Calculations with SCAN in VASP gave the density and mean nearest-neighbour distance shown below for 10 crystals that contain carbon. The mean atomic mass is given for reference. It comes from the formula, not from the calculations. Caveat: these results do not establish that every crystal here can be made. Some exist only on paper.

| crystal | mean atomic mass (u) | density (g/cm³) | mean nearest-neighbour distance (Å) |
|---|---|---|---|
| Hf2CN (P4/mmm) | 95.75 | 13.473 | 2.27 |
| ZrHf5C6 (C2/m) | 87.98 | 11.786 | 2.31 |
| TiNbW2C4 (Pmm2) | 69.56 | 10.752 | 2.18 |
| TiWCN (Cm) | 64.43 | 10.689 | 2.10 |
| TiTaC2 (P-6m2) | 63.21 | 9.643 | 2.16 |
| NbCrCN (R3m) | 42.73 | 7.069 | 2.12 |
| Zr5C2N3 (R-3m) | 52.22 | 6.967 | 2.30 |
| Ge3C (P3m1) | 57.48 | 5.527 | 2.14 |
| CrCS (Pmn2_1) | 32.02 | 4.734 | 1.80 |
| Si5C7 (P1) | 18.71 | 3.374 | 1.73 |

Sorting by mean atomic mass shows a tendency: a higher mean atomic mass is usually paired with a larger mean nearest-neighbour distance. Compare TiWCN and Zr5C2N3. The mean atomic mass is 64.43 u for TiWCN and 52.22 u for Zr5C2N3, and the mean nearest-neighbour distance is 2.10 Å for TiWCN and 2.30 Å for Zr5C2N3. The crystal with the higher mean atomic mass thus has the smaller mean nearest-neighbour distance, against the tendency.